Each row of the table belongs to one of 14 films that contain oxygen and gives surface energy, mean nearest-neighbour distance and band gap, calculated with RPBE in SIESTA.

| crystal | crystal structure | film | surface energy (J/m²) | mean nearest-neighbour distance (Å) | band gap (eV) |
|---|---|---|---|---|---|
| Ti2O3(0001) | R-3c | 9.3 Å | 1.4 | 1.957 | 0.00 |
| GeO2(0001) | P3_221 | 5.8 Å | 1.4 | 1.746 | 1.83 |
| In2O3(10-11) | R-3c | 9.2 Å | 1.2 | 2.120 | 0.74 |
| VO2(001) | P4_2/mnm | 7.1 Å | 1.1 | 1.843 | 0.00 |
| ZrSiO4(110) | I4_1/amd | 9.4 Å | 1.0 | 1.743 | 4.03 |
| SiO2(100) | rutile | 8.4 Å | 0.9 | 1.757 | 4.38 |
| HfWO4(100) | Cmmm | 10.2 Å | 0.8 | 1.988 | 0.00 |
| PtOsO4(010) | Cmmm | 9.7 Å | 0.8 | 1.991 | 0.00 |
| ZnP2O6(001) | C2/c | 4.7 Å | 0.7 | 1.586 | 2.96 |
| CuO(101) | P4_2/mmc | 10.3 Å | 0.6 | 1.928 | 0.00 |
| SiGeO4(110) | I4_1md | 8.6 Å | 0.6 | 1.795 | 2.40 |
| Ta2O5(010) | Cmmm | 13.1 Å | 0.5 | 1.949 | 0.92 |
| VMnO4(100) | Cmmm | 12.6 Å | 0.5 | 1.851 | 0.00 |
| TiO2(100) | P4_2/mnm | 4.6 Å | 0.4 | 1.831 | 3.10 |

A tendency is clear: where the band gap is larger, the mean nearest-neighbour distance is mostly smaller. Compare In2O3(10-11) with VO2(001): In2O3(10-11) has the larger band gap, 0.74 eV against 0.00 eV, and still its mean nearest-neighbour distance (2.120 Å) is larger than that of VO2(001) (1.843 Å). Taking the 3 crystals that contain silicon as one group, their mean band gap is 3.60 eV, against 0.87 eV for the rest.